## The net spin moment per atom and degree of spin polarisation near the Fermi level of crystals of space group P4/mmm

This table contains 12 crystals of space group P4/mmm together with their net spin moment per atom and degree of spin polarisation near the Fermi level. None of the values were taken from elsewhere, since I calculated all of them with PBEsol in VASP.

```
crystal    net moment per atom (μB)  degree of spin polarisation (%)
Fe3Co2Ni                       2.03                               75
Fe6AuPt                        2.02                               61
Ni8CO                          0.23                               41
Sr2CoAg                        0.17                               65
Mn4Al5Co                       0.89                               28
ScFeBi2O6                      0.25                               77
Gd4BiSbS4                      2.77                                0
AlNi6Pt                        0.26                               54
FeCo                           1.96                               42
La2TiGaO6                      0.07                               40
La2NiGeO6                      0.06                               30
CoNi6Cu                        0.64                               72
```

Comparing the net spin moment per atom with the degree of spin polarisation near the Fermi level, I did not see a consistent pattern in these crystals. I split the table into the 4 crystals that contain oxygen and the rest. The first group has a mean net spin moment per atom of 0.15 μB, the second one of 1.34 μB. I should point out that these calculations cannot tell whether every one of these crystals can be made. Some of them exist only on paper.